Data: density of states near the Fermi level and work function of 10 films with (110) faces, each value calculated in GPAW with PBE+D3. The geometries come from an earlier relaxation with PBEsol.

| crystal | crystal structure | film | DOS within 0.2 eV of the Fermi level (states/eV per atom) | work function (eV) |
|---|---|---|---|---|
| ZnCu(110) | CsCl type | 6.2 Å | 0.376 | 4.61 |
| MgCdAu2(110) | – | 9 Å, Cd at the surface | 0.334 | 4.41 |
| Al2CuAg(110) | P4mm | 7.9 Å | 0.382 | 4.32 |
| MgAu(110) | CsCl type | 9.2 Å | 0.253 | 4.04 |
| CuSn4(110) | Ccce | 11.1 Å | 0.453 | 4.03 |
| Li2AuSn(110) | F-43m | 6.8 Å | 0.415 | 3.81 |
| LiInCuAu(110) | F-43m | 8.8 Å | 0.384 | 3.73 |
| LiPb(110) | CsCl type | 14.9 Å | 0.424 | 3.56 |
| SrZn2Ag(110) | P4/mmm | 7.3 Å | 0.571 | 3.05 |
| Li3Cd(110) | Fm-3m | 4.7 Å | 0.547 | 2.83 |

The density of states near the Fermi level tends to fall as the work function rises. ZnCu(110) and MgAu(110) run against this tendency. ZnCu(110) has the larger work function, 4.61 eV against 4.04 eV, but its density of states near the Fermi level, 0.376 states/eV per atom, is higher than the 0.253 states/eV per atom of MgAu(110). Another counterexample: the work function is larger for CuSn4(110) (4.03 eV) than for LiInCuAu(110) (3.73 eV), whereas the density of states near the Fermi level is higher for CuSn4(110) (0.453 states/eV per atom) than for LiInCuAu(110) (0.384 states/eV per atom). MgAu(110) and CuSn4(110) have nearly the same work function (4.04 eV and 4.03 eV) but clearly different values of density of states near the Fermi level (0.253 states/eV per atom and 0.453 states/eV per atom).